Lattice parameter c and mean nearest-neighbour distance for a set of crystals of the WC type

The table lists the lattice parameter c and mean nearest-neighbour distance of 15 crystals of the WC type. All values were calculated with revTPSS in VASP.

\begin{tabular}{lrr}
\hline
crystal & c (Å) & mean nearest-neighbour distance (Å) \\
\hline
NbN & 2.879 & 2.23 \\
CdPb & 5.312 & 3.29 \\
HgPb & 5.274 & 3.29 \\
LiIr & 4.367 & 2.64 \\
LiPb & 4.635 & 3.04 \\
WP & 3.209 & 2.45 \\
LiPd & 4.160 & 2.62 \\
TaAs & 3.475 & 2.61 \\
NiPd & 4.161 & 2.59 \\
GaN & 2.666 & 2.16 \\
CoPd & 4.219 & 2.61 \\
MoP & 3.193 & 2.45 \\
ZnPb & 4.433 & 2.98 \\
TaN & 2.892 & 2.23 \\
FePd & 4.293 & 2.64 \\
\hline
\end{tabular}

Crystals with a larger lattice parameter c mostly have a larger mean nearest-neighbour distance as well. There are exceptions. Compare NiPd and TaAs. NiPd has the larger lattice parameter c, 4.161 Å against 3.475 Å. But its mean nearest-neighbour distance is smaller, 2.59 Å against 2.61 Å.